Calculated minimum optical phonon frequency, Young's modulus, mean nearest-neighbour distance and formation energy for crystals of space group Pm

This table collects 17 crystals of space group Pm. Their minimum optical phonon frequency, Young's modulus, mean nearest-neighbour distance and formation energy were calculated with SevenNet 0.13.0 at the SevenNet-0 level.

```
crystal      min. optical phonon at Γ (cm⁻¹)  Young's modulus (GPa)  mean nearest-neighbour distance (Å)  formation energy (eV/atom)
Si2GeSnO8                             142.13                  335.2                                1.851                      -2.063
Ni3RuSi4                              110.85                  123.8                                2.336                      -0.558
Zr2HfWSi4                              89.08                  137.9                                2.583                      -0.705
Zr2TaWSi4                              85.38                  140.5                                2.573                      -0.653
B6Sb2AsP3                              82.07                  130.5                                2.040                      -0.016
Lu3InO6                                68.77                  132.5                                2.152                      -3.105
MgZnCd2O4                              66.43                   77.8                                2.050                      -1.532
Co10NiPd5                              65.22                  113.0                                2.482                       0.076
CaZnCd2O4                              64.65                   57.9                                2.118                      -1.584
Ni2PdPtGe4                             58.41                   76.0                                2.416                      -0.404
ZnCd2CuO4                              54.75                   54.4                                2.040                      -0.947
Ni4Pt4Si7Ge                            51.15                  101.2                                2.365                      -0.579
GaIn2BAs4                              40.20                   51.9                                2.336                      -0.032
GeSn2N4                                37.86                   98.1                                1.957                       0.166
Pd4PtRuSi3                             36.24                   64.6                                2.444                      -0.612
PtIrSiGe                               30.73                   77.9                                2.456                      -0.591
Mg2Hg2Te3Se                            17.58                   29.0                                2.739                      -0.557
```

Of all entries, Mg2Hg2Te3Se has the lowest minimum optical phonon frequency and Si2GeSnO8 the highest, at 17.58 cm⁻¹ and 142.13 cm⁻¹ respectively. There is a general trend in the table for the Young's modulus to be higher where the minimum optical phonon frequency is higher.

One exception is CaZnCd2O4. Its minimum optical phonon frequency is higher than that of GeSn2N4 (64.65 cm⁻¹ against 37.86 cm⁻¹), yet its Young's modulus is lower (57.9 GPa against 98.1 GPa). The 4 crystals that contain platinum have a mean minimum optical phonon frequency of 44.13 cm⁻¹. The others average 71.15 cm⁻¹.